### Table of gap between filled and empty levels and maximum atomic spin moment for a set of point defects in crystals that contain sulfur

Listed below are the gap between filled and empty levels and maximum atomic spin moment of 13 point defects in crystals that contain sulfur. All values are calculated, with HSE06@PBE as the method and GPAW as the program. All calculations start from structures that had previously been relaxed with r2SCAN.

```
crystal    crystal structure                                            defect  gap between filled and empty levels (eV)  max. spin moment of an atom (μB)
LiHS                  Pmc2_1                        Sb-doped, cell of 24 atoms                                     1.067                              0.29
BiSI                    Pnma                      Bi vacancy, cell of 23 atoms                                     0.539                              0.12
PbSb2S3O3                 Cm                        Sn-doped, cell of 27 atoms                                     0.957                              0.23
Li2S            antifluorite                        Cd-doped, cell of 48 atoms                                     0.776                              0.16
Na6AsPS8                 P-4  As-on-S antisite (next to 1 P), cell of 32 atoms                                     0.846                              0.26
Pb2SO5                  C2/m                                          12.5% In                                     1.653                              0.28
SnS2                   Fd-3m                         P-doped, cell of 24 atoms                                     0.771                              0.24
Ga6Se5S                    –                 As-doped, sheet, cell of 36 atoms                                     0.692                              0.18
Ag3AsS3                  R3c                                            25% Si                                     1.022                              0.21
Ge2Se3S                   C2                                          8.33% As                                     1.307                              0.28
GaInS2                     –                 Cd-doped, sheet, cell of 36 atoms                                     0.896                              0.10
MoS2                       –         Mo-on-S antisite, sheet, cell of 36 atoms                                     1.456                              1.66
Na4SeSO8                F222                         N-doped, cell of 28 atoms                                     2.716                              0.28
```

The values of maximum atomic spin moment are bounded by those of the Mo-on-S antisite in MoS2 and Cd-doped GaInS2, at 1.66 μB and 0.10 μB respectively. A larger maximum atomic spin moment is, for the most part, accompanied by a larger gap between filled and empty levels. The As-on-S antisite in Na6AsPS8 and Ag3AsS3 with 25% Si form an exception: the larger maximum atomic spin moment belongs to the As-on-S antisite in Na6AsPS8 (0.26 μB, compared with 0.21 μB), whereas its gap between filled and empty levels (0.846 eV) is smaller than that of Ag3AsS3 with 25% Si (1.022 eV).